Table of maximum zone-centre phonon frequency without LO shift and mean nearest-neighbour distance for crystals of space group Cmm2

For 13 crystals of space group Cmm2, the maximum zone-centre phonon frequency without LO shift and mean nearest-neighbour distance were calculated with PET-OMat-S, using UPET, and are collected in the table below. Note on the mass column: these values follow from the formulas and are not calculated results.

| crystal | max. phonon at Γ, no LO shift (cm⁻¹) | mean nearest-neighbour distance (Å) | mean atomic mass (u) |
|---|---|---|---|
| Cu5Ir3 | 231.3 | 2.58 | 111.8 |
| MgCo3Ni3Sn6 | 257.7 | 2.66 | 83.8 |
| Cu8Te3SeS4 | 351.4 | 2.39 | 68.6 |
| Li3TaTe2Se2 | 363.7 | 2.54 | 76.9 |
| Si5Sn2Pb | 411.4 | 2.50 | 73.1 |
| Nb2IrWO8 | 719.8 | 2.03 | 57.5 |
| HfTi2WO8 | 749.5 | 1.99 | 48.8 |
| Hf2TiWO8 | 758.1 | 2.03 | 59.7 |
| HfTi2MoO8 | 771.6 | 1.98 | 41.5 |
| Ti2NbVO8 | 782.9 | 1.93 | 30.6 |
| SiGe2SnO8 | 799.5 | 1.87 | 35.0 |
| Nb2MoO8 | 890.3 | 1.86 | 37.3 |
| Ta2MoO8 | 915.2 | 1.89 | 53.3 |

As a tendency, a larger mean nearest-neighbour distance goes with a lower maximum zone-centre phonon frequency without LO shift. A few crystals may depart from it. Not every pair follows the tendency. MgCo3Ni3Sn6 has the larger mean nearest-neighbour distance (2.66 Å, compared with 2.58 Å for Cu5Ir3), yet its maximum zone-centre phonon frequency without LO shift is higher (257.7 cm⁻¹, compared with 231.3 cm⁻¹).

Whether every crystal here can be made is not something these calculations answer, and some exist only on paper.